# The mean nearest-neighbour distance and density of crystals of three elements

For 10 crystals of three elements, we calculated the mean nearest-neighbour distance and density with PBE+D3(BJ), using the unnamed plane-wave code. The results are collected in the table below. We include the mean atomic mass for reference. It is obtained from the formula, not computed.

| crystal | structure | mean atomic mass (u) | mean nearest-neighbour distance (Å) | density (g/cm³) |
|---|---|---|---|---|
| NbPS4 | I-4 | 42.0 | 2.1743 | 2.98 |
| LiV2O5 | Pmmn | 23.6 | 1.7720 | 3.36 |
| Nb2Br7Cl | Cm | 78.1 | 2.5210 | 4.58 |
| NaInBr4 | P3m1 | 76.2 | 2.8758 | 4.59 |
| VSeS | P-3m1 | 54.0 | 2.3838 | 5.00 |
| SnSbCl | P3m1 | 92.0 | 2.9315 | 5.09 |
| Ta4MoS10 | Cm | 76.0 | 2.4436 | 6.86 |
| TaWS4 | P-6m2 | 82.2 | 2.4360 | 7.54 |
| TaSeS | P2/m | 97.3 | 2.5080 | 7.95 |
| PtTeS | P2/m | 118.2 | 2.4907 | 9.27 |

The mean nearest-neighbour distance and the mean atomic mass largely go together in this set: a larger mean nearest-neighbour distance usually comes with a higher mean atomic mass. Compare NaInBr4 and PtTeS. NaInBr4 has the larger mean nearest-neighbour distance, 2.8758 Å against 2.4907 Å, yet the mean atomic mass of NaInBr4, at 76.2 u, is lower than the 118.2 u of PtTeS.